Listed here are change in volume per atom, substitution energy, density of states near the Fermi level and distance to the site's neighbours for 6 point defects in crystals that contain tellurium. They were obtained from calculations with CP2K at the optB88-vdW level.

```
crystal    crystal structure                      defect  change in volume (%)  substitution energy (eV)  DOS within 0.4 eV of the Fermi level (states/eV per atom)  mean distance to neighbours (Å)
PdTeSe                  P3m1   S-doped, cell of 27 atoms                  -0.7                     -0.09                                                      0.461                             2.51
TaWTe2Se2               P3m1  Cl-doped, cell of 24 atoms                  -1.3                      0.34                                                      0.477                             2.56
HfTeS                   P3m1  As-doped, cell of 27 atoms                   0.4                      1.92                                                      0.136                             2.62
NbWTe2S2               P-6m2  In-doped, cell of 24 atoms                   4.1                      2.75                                                      0.700                             2.67
HfWTe3S                 P3m1  In-doped, cell of 24 atoms                   1.0                      3.02                                                      0.335                             2.74
Sn2TeS3                 P3m1  As-doped, cell of 24 atoms                  -0.7                      1.28                                                      0.344                             2.76
```

The distance to the site's neighbours ranges from 2.51 Å for S-doped PdTeSe to 2.76 Å for As-doped Sn2TeS3. There is a tendency for the substitution energy to be higher in crystals whose distance to the site's neighbours is larger, with some exceptions. A counterexample is As-doped Sn2TeS3 against In-doped NbWTe2S2: its distance to the site's neighbours is larger (2.76 Å against 2.67 Å), but its substitution energy of 1.28 eV is lower than the 2.75 eV of In-doped NbWTe2S2. Only neutral defects are considered. Atoms are exchanged with the pure elements.